We calculated the volumes per atom for 12 crystals that contain iron with MACE-MPA-0 in MACE, and the results are listed below. Unlike the other columns, the mean atomic mass is not calculated from the crystal structure but from the formula alone.

<table>
<tr><th>crystal</th><th>structure</th><th>volume per atom (Å³)</th><th>mean atomic mass (u)</th></tr>
<tr><td>FeNiB2</td><td>Cm</td><td>7.9</td><td>34</td></tr>
<tr><td>FeNi3</td><td>Fm-3m</td><td>11.2</td><td>58</td></tr>
<tr><td>Fe3RhN</td><td>Pm-3m</td><td>11.5</td><td>57</td></tr>
<tr><td>FeCu</td><td>P4/mmm</td><td>12.0</td><td>60</td></tr>
<tr><td>Ga2FeCo</td><td>P4/mmm</td><td>12.2</td><td>64</td></tr>
<tr><td>FeCoNiPt</td><td>Pmmm</td><td>12.6</td><td>92</td></tr>
<tr><td>BaCaNbFeO6</td><td>F-43m</td><td>13.2</td><td>42</td></tr>
<tr><td>BaFeSn2O6</td><td>P4/mmm</td><td>13.8</td><td>53</td></tr>
<tr><td>RbScFeN2</td><td>P-4m2</td><td>19.7</td><td>43</td></tr>
<tr><td>FeCo2Te4</td><td>C2/m</td><td>20.2</td><td>98</td></tr>
<tr><td>BaFe2S3</td><td>Cmcm</td><td>20.4</td><td>58</td></tr>
<tr><td>LaFeS3</td><td>R3m</td><td>20.5</td><td>58</td></tr>
</table>

Of all the crystals in the table, LaFeS3 has the largest volume per atom, 20.5 Å³, and FeNiB2 has the smallest, 7.9 Å³. Knowing the volume per atom of a crystal here does not tell you much about its mean atomic mass.